### Effective electron mass and band gap of crystals that contain strontium

Calculations with PBE in SIESTA 5.4.2 give the effective electron mass and band gap of the 8 crystals that contain strontium listed in the table below. A word on the structures: they were relaxed with PBEsol before the calculations reported here. The mean atomic mass in the table is not a result of the calculations. It follows directly from the formula.

| crystal | structure | electron mass (mₑ) | mean atomic mass (u) | band gap (eV) |
|---|---|---|---|---|
| SrCaSn2O6 | Fm-3m | 0.195 | 46.11 | 1.40 |
| Ba3SrZr2Pb2O12 | I4mm | 0.208 | 64.42 | 0.54 |
| SrIn2P2 | P6_3/mmc | 0.068 | 75.84 | 0.41 |
| SrTiAl2O6 | P4/mmm | 0.887 | 28.54 | 0.40 |
| BaSrHf2O6 | P4/mmm | 0.462 | 67.79 | 3.64 |
| Sr3Ti2SnO9 | P4/mmm | 0.608 | 41.42 | 1.88 |
| Sr2CdWO6 | Fm-3m | 2.012 | 56.75 | 3.02 |
| SrCaO2 | Pnma | 0.566 | 39.92 | 3.26 |

For the crystals at hand, the effective electron mass does not follow the band gap in any recognisable way. The largest band gap in the table belongs to BaSrHf2O6 (3.64 eV), the smallest to SrTiAl2O6 (0.40 eV).